Computed density and maximum zone-centre phonon frequency without LO shift of crystals that contain tin

Here we turn to 15 crystals that contain tin. Their density and maximum zone-centre phonon frequency without LO shift, as listed in the table, come from calculations with MACE-MPA-0 performed in MACE 0.3.16. Strictly speaking, the mean atomic mass is not an outcome of the calculations but a consequence of the composition given by the formula.

```
crystal     structure  density (g/cm³)  mean atomic mass (u)  max. phonon at Γ, no LO shift (cm⁻¹)
SiSn2PbO8       I-4m2              6.6                    50                                 866.8
Sc2SnPbO6      P4/mmm              5.7                    51                                 660.0
Ba3Ti2SnO9       Pmm2              6.2                    51                                 673.0
Sn3PbO8          Cmmm              7.3                    58                                 671.3
Si9Sn5           Imm2              4.0                    60                                 401.9
Si2Ge2Sn           Cm              4.4                    64                                 375.0
Si3GeSn2         F222              5.4                    66                                 294.4
Ba3Ta2SnO9   P6_3/mmc              6.8                    69                                 793.1
NiCuAgSn          R3m              9.3                    87                                 196.4
In3Cu4Sn         Pmm2              8.1                    90                                 174.7
TiPtSn2Se8       C2/m              5.9                    93                                 203.8
In4Ag3Sn         P4mm              8.1                   113                                 104.4
NiSn8Sb          C222              7.2                   113                                 157.6
LaFePtSn2       I-4m2              9.2                   125                                 181.0
WSn2           P6_222             12.1                   140                                 154.1
```

Crystals with a higher mean atomic mass tend to have a lower maximum zone-centre phonon frequency without LO shift. The tendency is not without exceptions. Thus Ba3Ta2SnO9 has a higher mean atomic mass than Sc2SnPbO6 (69 u against 51 u), yet its maximum zone-centre phonon frequency without LO shift is higher: 793.1 cm⁻¹ compared with 660.0 cm⁻¹.